# Formation energy, band gap and effective hole mass of crystals of space group Amm2

This table gives formation energy, band gap and effective hole mass for 16 crystals of space group Amm2. The values are not measured. They were calculated with PBEsol, using VASP.

| crystal | formation energy (eV/atom) | band gap (eV) | hole mass (mₑ) |
|---|---|---|---|
| CdPb3Te3Se | −0.3625 | 0.320 | 0.1 |
| Al2B2AsP3 | −0.1769 | 0.355 | 0.3 |
| Li6SbAs | −0.6670 | 0.440 | 0.5 |
| ZnCd3Te3Se | −0.4228 | 0.569 | 0.1 |
| NaCuCl2 | −1.0067 | 0.684 | 1.8 |
| Ca8Bi3AsO2 | −1.6218 | 0.880 | 0.2 |
| Al4As3P | −0.4647 | 1.181 | 0.3 |
| KSn2BiO6 | −1.6274 | 1.257 | 1.5 |
| TaSn2BiO6 | −1.7393 | 2.057 | 0.7 |
| Ca2TiSnO6 | −2.7127 | 2.644 | 1.5 |
| ScTaGe2O6 | −2.3512 | 2.845 | 0.8 |
| BaSiO3 | −2.7824 | 3.025 | 1.7 |
| MgHfTiO5 | −3.2554 | 3.072 | 3.0 |
| HfTiAl4O10 | −3.1936 | 3.136 | 1.0 |
| LuHfAlO5 | −3.3381 | 3.433 | 1.7 |
| Sr3MgHF7 | −3.3485 | 4.089 | 2.7 |

The table shows a tendency for the formation energy to decrease as the effective hole mass increases. Some crystals do not fit this tendency. NaCuCl2 and HfTiAl4O10 do not follow this tendency. NaCuCl2 has the larger effective hole mass (1.8 mₑ against 1.0 mₑ), but its formation energy is higher (−1.0067 eV/atom against −3.1936 eV/atom). Averaged over the 4 crystals that contain arsenic, the effective hole mass is 0.3 mₑ. Averaged over the rest, it is 1.4 mₑ.